**Computed mean nearest-neighbour distance, surface energy and band gap of films with (11-20) faces**

We look at 9 films with (11-20) faces in this table. The mean nearest-neighbour distance, surface energy and band gap were calculated with PBEsol, using the unnamed code.

| crystal | crystal structure | film | mean nearest-neighbour distance (Å) | surface energy (J/m²) | band gap (eV) |
|---|---|---|---|---|---|
| Ta2W2CN3(11-20) | P3m1 | 4.4 Å | 2.0784 | 3.25 | 0.000 |
| ZnCdO2(11-20) | P3m1 | 6.7 Å | 1.9601 | 0.76 | 0.912 |
| Sc3S2(11-20) | R-3m | 5.3 Å | 2.4696 | 1.24 | 0.000 |
| GePb2C(11-20) | R3m | 4.0 Å | 2.3327 | 0.47 | 0.482 |
| BaZnGaPt(11-20) | R3m | 4.4 Å | 2.6636 | 0.83 | 0.000 |
| MoGeC2(11-20) | P3m1 | 4.8 Å | 1.9634 | 1.83 | 0.000 |
| AlIn2P3(11-20) | P3m1 | 4.1 Å | 2.3944 | 0.62 | 1.901 |
| EuAl2GaAs(11-20) | P3m1 | 8.5 Å | 2.6172 | 0.83 | 0.000 |
| NbWCN(11-20) | P3m1 | 4.4 Å | 2.0695 | 3.57 | 0.000 |

There is no clear link between the mean nearest-neighbour distance and the band gap here. Compare ZnCdO2(11-20) with MoGeC2(11-20). The mean nearest-neighbour distance is almost equal (1.9601 Å and 1.9634 Å). The band gap is not: 0.912 eV for ZnCdO2(11-20), 0.000 eV for MoGeC2(11-20).